The table below lists the mean nearest-neighbour distance, density and effective hole mass of 12 crystals that contain antimony, all calculated with r2SCAN in GPAW.

| crystal | structure | mean nearest-neighbour distance (Å) | density (g/cm³) | hole mass (mₑ) |
|---|---|---|---|---|
| GaSb | zinc blende | 2.6511 | 5.54 | 0.065 |
| Al2GaInSb2As2 | Fmm2 | 2.5514 | 4.82 | 0.142 |
| AlIn2SbP2 | I-4m2 | 2.5335 | 4.61 | 0.179 |
| Al2GaSb2As | P3m1 | 2.5597 | 4.54 | 0.162 |
| AlInSbP | P3m1 | 2.4959 | 4.46 | 0.211 |
| Li6BiSb | P4/mmm | 2.8677 | 4.22 | 0.267 |
| AlGa2SbP2 | I-4m2 | 2.4365 | 4.20 | 0.204 |
| Al3SbAs2 | I-4m2 | 2.5101 | 3.91 | 0.241 |
| Al4SbAs3 | Amm2 | 2.4882 | 3.85 | 0.252 |
| Al4Sb2AsP | Pm | 2.4770 | 3.74 | 0.239 |
| Rb2AgSbCl6 | Fm-3m | 2.8646 | 3.40 | 0.385 |
| Li3Sb | P6_3/mmc | 2.7107 | 2.98 | 0.460 |

If you plot the effective hole mass against the density, most points follow a falling trend, so a higher density usually means a smaller effective hole mass. You can see an exception in Li6BiSb and Al4Sb2AsP: Li6BiSb has the higher density of the two, 4.22 g/cm³ compared with 3.74 g/cm³, and still its effective hole mass (0.267 mₑ) is larger than that of Al4Sb2AsP (0.239 mₑ). Grouping the crystals gives the following means for the effective hole mass: 0.143 mₑ for the 4 that contain gallium, and 0.279 mₑ for the remainder.